**Young's modulus and elastic constant C44 of crystals of the CsCl type**

This table holds calculated values of the Young's modulus and elastic constant C44 for 11 crystals of the CsCl type. The calculations were done in MACE at the MACE-MPA-0 level.

| crystal | Young's modulus (GPa) | C44 (GPa) |
|---|---|---|
| ZnAg | 55.4 | 47.83 |
| CaIn | 52.2 | 30.89 |
| LiPd | 79.9 | 46.31 |
| ZnCu | 92.3 | 83.71 |
| TiZn | 138.6 | 107.08 |
| LiIn | 47.2 | 32.00 |
| AlRh | 266.2 | 117.43 |
| YCu | 89.1 | 39.76 |
| MnRh | 205.3 | 104.66 |
| TiMo | 33.1 | 4.75 |
| ZnAu | 43.0 | 41.15 |

There is a general tendency for the elastic constant C44 to be higher in crystals whose Young's modulus is higher. Compare CaIn with ZnAu. Although the Young's modulus of CaIn (52.2 GPa) is higher than that of ZnAu (43.0 GPa), the elastic constant C44 of CaIn (30.89 GPa) is lower than that of ZnAu (41.15 GPa). Consider ZnCu 92.3 GPa, ZnAg 55.4 GPa, ZnAu 43.0 GPa. Here a single element is replaced by the one below it in the same group, and each time the Young's modulus decreases.